Data set of ionisation energy, electron affinity and minimum direct gap for films with (110) faces

Each row of the table is one of 8 films with (110) faces, and the columns give the ionisation energy, electron affinity and minimum direct gap. All values come from calculations with HSE06@PBE, run in GPAW. The calculations use structures that had first been relaxed with PBEsol.

| crystal | crystal structure | film | ionisation energy (eV) | electron affinity (eV) | minimum direct gap (eV) |
|---|---|---|---|---|---|
| CaCl2(110) | fluorite | 9.4 Å | 7.3 | 1.377 | 5.9 |
| SnC(110) | zinc blende | 3.6 Å, H-capped | 5.5 | 1.634 | 4.2 |
| NaBr(110) | rock salt | 12.5 Å | 6.8 | 2.029 | 4.8 |
| HfC(110) | zinc blende | 7.1 Å | 3.7 | 2.695 | 1.1 |
| SiGe(110) | C2/c | 9.9 Å, H-capped | 5.1 | 3.164 | 2.3 |
| LiAgCl2(110) | – | 7 Å, Ag at the surface | 7.2 | 3.647 | 3.8 |
| PbTe(110) | rock salt | 13.7 Å | 4.9 | 3.774 | 1.2 |
| Ge2SnPb3Te6(110) | – | 10 Å, Ge at the surface | 4.6 | 4.002 | 0.7 |

Looking at the minimum direct gap and the ionisation energy side by side, the two tend to rise together. Not every pair follows the trend. SnC(110), whose minimum direct gap is larger than that of LiAgCl2(110) (4.2 eV versus 3.8 eV), has an ionisation energy of 5.5 eV, which is lower than the 7.2 eV found for LiAgCl2(110). The largest minimum direct gap in the table belongs to CaCl2(110), at 5.9 eV. The smallest belongs to Ge2SnPb3Te6(110), at 0.7 eV.